**A computational survey of density of states near the Fermi level, surface energy, work function and mean nearest-neighbour distance in films with (010) faces**

We report the density of states near the Fermi level, surface energy, work function and mean nearest-neighbour distance of 10 films with (010) faces. All values were obtained from r2SCAN calculations performed with the unnamed code.

```
crystal,crystal structure,film,DOS within 0.2 eV of the Fermi level (states/eV per atom),surface energy (J/m²),work function (eV),mean nearest-neighbour distance (Å)
Hf2TiCN2(010),Imm2,9.0 Å,0.25,1.62,2.62,2.14
TiSiGe(010),Fdd2,8.6 Å,0.65,1.83,3.72,2.52
ZrTiSi2(010),Pmc2_1,5.1 Å,1.07,2.38,3.92,2.51
NiPdSi2(010),Pmc2_1,17.8 Å,0.39,1.90,4.29,2.33
NbWMo2(010),Cmm2,4.5 Å,0.92,2.89,4.51,2.56
WSiGe(010),Pmmn,8.1 Å,0.57,2.02,4.54,2.58
Ni2Pd4Si3(010),Amm2,21.2 Å,0.24,1.98,4.72,2.35
NiPtGe2(010),Pmn2_1,16.7 Å,0.40,1.71,4.77,2.41
VCoSi(010),Pnma,7.0 Å,1.10,3.25,4.79,2.27
HfVO4(010),Cmmm,9.9 Å,0.21,0.96,5.14,1.93
```

In general, the density of states near the Fermi level is higher where the surface energy is higher, although the relation is not strict. A counterexample is given by Ni2Pd4Si3(010) and NiPtGe2(010). With a surface energy of 1.98 J/m², Ni2Pd4Si3(010) exceeds NiPtGe2(010) (1.71 J/m²) in this respect, but its density of states near the Fermi level, 0.24 states/eV per atom, is lower than the 0.40 states/eV per atom found for NiPtGe2(010).